I computed defect formation energy, outward shift of the neighbours and maximum shift of a host atom for 19 point defects in crystals that contain tin with MACE-MPA-0+D3(BJ), using MACE. The results are in the table.

\begin{tabular}{lrrrrr}
\hline
crystal & crystal structure & defect & defect formation energy (eV) & mean outward shift of neighbours (Å) & max. shift of a host atom (Å) \\
\hline
TiSnSeS3 & P3m1 & S-on-Sn antisite, cell of 24 atoms & 2.248 & -0.12 & 0.14 \\
HfSnS4 & P-3m1 & Hf vacancy, cell of 23 atoms & 7.329 & -0.12 & 0.81 \\
HfSiSn2O8 & Cmm2 & O vacancy (site 1 of 4), cell of 23 atoms & 4.929 & -0.11 & 0.57 \\
Sr2HfSnO6 & I4/m & O vacancy (6-fold site), cell of 29 atoms & 5.796 & -0.11 & 0.29 \\
MgCu2SnTe4 & I-4 & Mg-on-Sn antisite, cell of 32 atoms & -0.406 & -0.05 & 0.09 \\
Si4GeSnN8 & Pm & N vacancy (site 7 of 8), cell of 27 atoms & 1.178 & 0.00 & 0.20 \\
HfSi2SnO8 & I-4m2 & Si vacancy (site 2 of 2), cell of 35 atoms & 14.293 & 0.01 & 0.03 \\
ZrSnS4 & P3m1 & S vacancy (site 1 of 4), cell of 23 atoms & 1.911 & 0.01 & 0.62 \\
HfSnSe4 & P-3m1 & Se vacancy (next to 3 Sn), cell of 23 atoms & 1.382 & 0.04 & 0.70 \\
SnO2 & I4/m & O vacancy (site 2 of 2), cell of 35 atoms & 4.056 & 0.05 & 0.11 \\
HfGeSn2O8 & Pm & Sn vacancy (site 1 of 2), cell of 23 atoms & 11.747 & 0.07 & 0.21 \\
CsRbSnI6 & F-43m & Rb vacancy, cell of 35 atoms & 3.617 & 0.07 & 0.07 \\
BaSnO3 & cubic perovskite & Sn vacancy, cell of 39 atoms & 9.822 & 0.07 & 0.09 \\
Sn2I3Br & P3m1 & I-on-Br antisite, cell of 24 atoms & 0.283 & 0.08 & 0.11 \\
Cd2SnO4 & spinel & Cd vacancy, cell of 27 atoms & 4.740 & 0.08 & 0.17 \\
MgCdSn2O6 & R3 & Mg vacancy, cell of 39 atoms & 8.271 & 0.08 & 0.17 \\
Zn2Sn3O8 & P6\_3mc & Sn vacancy, cell of 25 atoms & 9.960 & 0.12 & 0.62 \\
Si3SnO8 & Cmmm & O vacancy (next to 3 Si), cell of 23 atoms & 6.896 & 0.15 & 0.23 \\
Si2SnC3 & P3m1 & Si vacancy (site 2 of 2), cell of 23 atoms & 5.587 & 0.17 & 0.19 \\
\hline
\end{tabular}

The maximum shift of a host atom does not track the outward shift of the neighbours here, as far as I can see. The maximum shift of a host atom is largest for the Hf vacancy in HfSnS4, with 0.81 Å, and smallest for the Si vacancy in HfSi2SnO8, with 0.03 Å.